## Point defects in crystals that contain titanium: distance to the site's neighbours, substitution energy and change in volume per atom

Below you will find 14 point defects in crystals that contain titanium, each with its distance to the site's neighbours, substitution energy and change in volume per atom. These numbers were calculated, not measured: the method is SevenNet-0, and the program is SevenNet.

```
crystal     crystal structure                      defect  mean distance to neighbours (Å)  substitution energy (eV)  change in volume (%)
ThTiB4                   Cmmm  Lu-doped, cell of 24 atoms                             2.86                    −0.136                 −2.21
TiAl                  WC type  Si-doped, cell of 36 atoms                             2.81                    −0.503                 −1.24
ZrHf2TiO8               P-42m  Ta-doped, cell of 48 atoms                             2.15                     1.736                 −0.75
TiSiC2                   P3m1   N-doped, cell of 48 atoms                             1.99                    −3.339                 −0.47
HfTiC2                 P4/mmm   O-doped, cell of 32 atoms                             2.32                    −4.433                 −0.45
Hf3TiC4                  R-3m   N-doped, cell of 32 atoms                             2.28                    −2.094                 −0.37
TiNbRu2               Heusler  Ag-doped, cell of 32 atoms                             2.84                     2.081                  1.07
TiAl2                I4_1/amd  Hg-doped, cell of 24 atoms                             2.89                     0.748                  1.49
TiFe                CsCl type  Pt-doped, cell of 32 atoms                             2.65                    −0.733                  1.56
ZrTiO4                   C2/m  Sb-doped, cell of 36 atoms                             2.03                     5.326                  1.77
ZrTi2Pb3O9               P4mm   N-doped, cell of 30 atoms                             1.76                     4.256                  1.91
TiTaCN                    R3m   S-doped, cell of 28 atoms                             2.41                     0.338                  2.46
ZrTi3O8                  C222  Br-doped, cell of 36 atoms                             2.55                     3.967                  4.32
Ti3CN2                  P-3m1  Se-doped, cell of 24 atoms                             2.34                     3.976                  5.64
```

For this set of crystals, there is no clear link between the distance to the site's neighbours and the change in volume per atom.

The defect energies are for neutral defects, with atoms exchanged with the pure elements.